This table holds calculated density and mean nearest-neighbour distance for 12 crystals that contain cadmium. The calculations used PET-OMAD-S and were run in UPET 0.3.1. The mean atomic mass in the table is not a result of the calculations. It follows from the formula of each crystal.

```
crystal            structure  mean atomic mass (u)  density (g/cm³)  mean nearest-neighbour distance (Å)
CdHgO2                  R-3m                  86.2              8.8                               2.0561
CdO                      R3m                  64.2              6.6                               2.1879
Ca5CdO6                   Cm                  34.1              3.6                               2.2669
Cd3HgO4                Pm-3m                  75.2              9.4                               2.3669
MgCdS2                 P-4m2                  50.2              3.5                               2.4657
Mg2Cd2TeSeS2            Cmm2                  68.0              4.2                               2.5394
ZnBeCd4Te4Se2           P3m1                  99.4              5.7                               2.5921
GaCdPt          half-Heusler                 125.7             10.7                               2.6649
Sr3Al6InCd2Sb3          P31m                  75.3              4.6                               2.8088
CdSnSbCl                Amm2                  97.1              6.3                               2.9478
HfCd                  P4/nmm                 145.4             11.7                               3.0406
Ba3Zn2Cd               P-3m1                 109.2              5.4                               3.4854
```

Where the mean atomic mass is higher, the mean nearest-neighbour distance is mostly larger too. CdHgO2 does not follow this: its mean atomic mass is higher than that of MgCdS2 (86.2 u against 50.2 u), yet its mean nearest-neighbour distance is smaller (2.0561 Å against 2.4657 Å). The mean nearest-neighbour distance is largest for Ba3Zn2Cd (3.4854 Å) and smallest for CdHgO2 (2.0561 Å).